For 7 crystals that contain silver, the phonon-limited resistivity at 300 K, volume per atom, electron mean free path at 300 K and electron–phonon coupling constant were calculated with PBEsol, using the unnamed plane-wave code. The results are given in the table below.

| crystal | resistivity from phonons at 300 K (μΩ cm) | volume per atom (Å³) | electron mean free path at 300 K (nm) | electron–phonon coupling λ |
|---|---|---|---|---|
| InAgAuSn (P3m1) | 11 | 22.1 | 11 | 0.452 |
| Al4Ag (I4/m) | 6 | 16.4 | 12 | 0.516 |
| Al7Ag (Fm-3m) | 7 | 16.2 | 13 | 0.423 |
| Al5Ag (Pmmm) | 6 | 16.3 | 14 | 0.466 |
| Al3Ag (P-3m1) | 6 | 16.3 | 14 | 0.436 |
| Cu2Ag (I4/mmm) | 2 | 13.2 | 33 | 0.150 |
| Ag3Pt (P6_3/mmc) | 3 | 16.1 | 41 | 0.109 |

- The volume per atom ranges from 13.2 Å³ for Cu2Ag to 22.1 Å³ for InAgAuSn.
- In most cases, a larger volume per atom goes together with a shorter electron mean free path at 300 K.
- One exception: Al5Ag has a larger volume per atom than Al7Ag (16.3 Å³ against 16.2 Å³), while the electron mean free path at 300 K of Al5Ag is longer (14 nm against 13 nm).